This table covers 9 crystals that contain oxygen. Listed are volume per atom, band gap on the k-point mesh and formation energy, calculated at the PBE+U level with VASP. Zero stands for any gap under 0.1 eV. The mean atomic mass column is derived from the formula and was not calculated.

```
crystal	structure	volume per atom (Å³)	mean atomic mass (u)	gap on the k-point mesh (eV)	formation energy (eV/atom)
Ta2FeO6	P4_2/mnm	11.99	57.08	2.49	-2.988
SrLa2FeO5	I4/mcm	15.43	55.70	1.99	-3.083
CaSmCoO4	Cmc2_1	11.89	44.77	1.24	-2.784
Sr3Nb2CoO9	C2	13.36	43.44	1.84	-3.035
Sr5Cr4MoO15	P1	12.10	39.28	0.84	-2.686
Co2NiO4	Imma	9.90	34.37	0.00	-1.266
K2Ni2O3F2	C2/m	17.18	31.29	1.53	-1.669
Ca4Cr6CoO16	I-4m2	15.25	29.16	0.65	-2.142
MgAl2Ni2O7	C2/c	12.06	25.64	1.70	-2.234
```

Values of band gap on the k-point mesh range from 0.00 eV for Co2NiO4 to 2.49 eV for Ta2FeO6. Formation energy and band gap on the k-point mesh tend to move in opposite directions: where formation energy is higher, band gap on the k-point mesh is usually smaller. K2Ni2O3F2 and Sr5Cr4MoO15 run against this tendency. K2Ni2O3F2 has the higher formation energy, -1.669 eV/atom against -2.686 eV/atom, yet its band gap on the k-point mesh is larger: 1.53 eV against 0.84 eV.